**Properties of crystals that contain platinum: formation energy and basal-plane thermal expansion coefficient at 300 K**

For each of 8 crystals that contain platinum, the table records the formation energy and basal-plane thermal expansion coefficient at 300 K as calculated with PBEsol in VASP.

```
crystal  structure  formation energy (eV/atom)  basal-plane thermal expansion coefficient at 300 K (×10⁻⁶/K)
PtS       P4_2/mmc                      −0.455                                                          2.45
PtSn     NiAs type                      −0.599                                                         10.40
CdPt        P4/mmm                      −0.310                                                         12.57
PtBi     NiAs type                      −0.264                                                         12.65
CuPtSb2      P-3m1                      −0.274                                                         15.09
Al3Pt        P-6m2                      −0.391                                                         16.79
PtPb     NiAs type                      −0.212                                                         17.36
K2PtBr4     P4/mmm                      −1.234                                                         31.15
```

The values give no sign of a systematic link between the basal-plane thermal expansion coefficient at 300 K and the formation energy. The basal-plane thermal expansion coefficient at 300 K ranges from 2.45 ×10⁻⁶/K for PtS to 31.15 ×10⁻⁶/K for K2PtBr4.